For 11 point defects in crystals that contain germanium, the maximum shift of a host atom, density of states near the Fermi level and outward shift of the neighbours were calculated with PBE in the unnamed plane-wave code and collected in the table below.

| crystal | crystal structure | defect | max. shift of a host atom (Å) | DOS within 0.4 eV of the Fermi level (states/eV per atom) | mean outward shift of neighbours (Å) |
|---|---|---|---|---|---|
| Ge3Pb | P-4m2 | Pb vacancy, cell of 31 atoms | 0.668 | 0.313 | -0.522 |
| SiGe2Pb | P3m1 | Ge vacancy (next to 1 Pb and 3 Si), cell of 31 atoms | 2.124 | 0.311 | -0.518 |
| Ge11C | P3m1 | Ge vacancy (site 11 of 11), cell of 35 atoms | 0.472 | 0.226 | -0.468 |
| GeSn | P2_1/m | Ge vacancy (next to 4 Sn), cell of 23 atoms | 1.064 | 0.260 | -0.429 |
| GePb2 | I-4m2 | Ge-on-Pb antisite (next to 2 Ge and 2 Pb), cell of 30 atoms | 0.232 | 0.295 | -0.224 |
| Fe3Ge | Cu3Au type | Ge vacancy, cell of 31 atoms | 0.052 | 0.723 | -0.052 |
| Ti2SiGe | C2/m | Ti-on-Ge antisite, +2.4% biaxial strain in the (001) plane, cell of 36 atoms | 0.422 | 0.720 | -0.041 |
| WMoSi2Ge2 | Amm2 | W-on-Mo antisite, cell of 36 atoms | 0.008 | 0.203 | 0.003 |
| CoPtSiGe | Pm | Ge-on-Si antisite (site 1 of 2), cell of 32 atoms | 0.074 | 0.323 | 0.046 |
| Si2GeSnC2 | P3m1 | Ge-on-Si antisite (next to 4 C), cell of 24 atoms | 0.110 | 0.115 | 0.099 |
| GeC | Imm2 | Ge vacancy (site 2 of 3), cell of 29 atoms | 0.267 | 0.267 | 0.261 |

The outward shift of the neighbours ranged from -0.522 Å for the Pb vacancy in Ge3Pb to 0.261 Å for the Ge vacancy in GeC. A larger maximum shift of a host atom mostly went together with a smaller outward shift of the neighbours. An exception was the Ge vacancy in GeC: its maximum shift of a host atom of 0.267 Å was larger than the 0.052 Å of the Ge vacancy in Fe3Ge, yet its outward shift of the neighbours, 0.261 Å, was larger than that of the Ge vacancy in Fe3Ge, -0.052 Å. Averaged over the 3 crystals that contain lead, the outward shift of the neighbours was -0.421 Å, and over the rest -0.073 Å.